The following table covers 16 point defects in crystals that contain arsenic. The distance to the site's neighbours and change in volume per atom given there were calculated in the unnamed code with PBE.

```
crystal      crystal structure                      defect  mean distance to neighbours (Å)  change in volume (%)
Y4As3F3                   P2/m                     8.33% O                             1.99                 −0.40
BAs                zinc blende   C-doped, cell of 54 atoms                             2.09                 −0.31
Zn2SiGeAs4                 I-4  Fe-doped, cell of 32 atoms                             2.39                 −0.72
AlIn2AsP2                 P3m1  Ge-doped, cell of 24 atoms                             2.62                 −0.05
AlAs               zinc blende  Cd-doped, cell of 54 atoms                             2.62                  0.76
Ga4Sb2AsP                   Pm  Si-doped, cell of 32 atoms                             2.43                  0.12
Ga4SbAsP2                  R3m  Si-doped, cell of 32 atoms                             2.40                 −2.38
BaZnCuAs2                I-4m2                    11.1% Ni                             2.36                 −0.64
AlGa2As2N                   Pm  Cd-doped, cell of 24 atoms                             2.53                  1.30
Li4Zn4AsP3               P-43m   C-doped, cell of 48 atoms                             2.25                 −3.12
Ta2AsP                    Imm2  Sn-doped, cell of 36 atoms                             2.72                  1.59
TaNbAsP                   Imm2  Ge-doped, cell of 36 atoms                             2.63                  0.05
Ga5In2As2P5                R3m                      25% Se                             2.58                  1.58
Al2SbAs                     Cm                    8.33% Ge                             2.68                  0.81
AlGa2As3                  Imm2  Zn-doped, cell of 30 atoms                             2.47                 −0.22
Ca2Be4As3P                  Cm  Se-doped, cell of 50 atoms                             2.42                  0.00
```

At 2.72 Å, the distance to the site's neighbours of Sn-doped Ta2AsP is the largest in the table. That of Y4As3F3 with 8.33% O, at 1.99 Å, is the smallest. Crystals with a larger change in volume per atom tend, on the whole, to have a larger distance to the site's neighbours as well. This does not hold for C-doped BAs and Si-doped Ga4SbAsP2. The change in volume per atom of C-doped BAs is larger, at −0.31 % against −2.38 %, but its distance to the site's neighbours is smaller, at 2.09 Å against 2.40 Å. Comparing Cd-doped AlGa2As2N with Ge-doped TaNbAsP gives a further counterexample: the change in volume per atom is 1.30 % for Cd-doped AlGa2As2N and 0.05 % for Ge-doped TaNbAsP, whereas the distance to the site's neighbours is 2.53 Å for Cd-doped AlGa2As2N and 2.63 Å for Ge-doped TaNbAsP, so the distance to the site's neighbours of Cd-doped AlGa2As2N is smaller despite its larger change in volume per atom. Averaged over the 5 crystals that contain aluminium, the distance to the site's neighbours is 2.58 Å. For the remaining crystals it is 2.39 Å.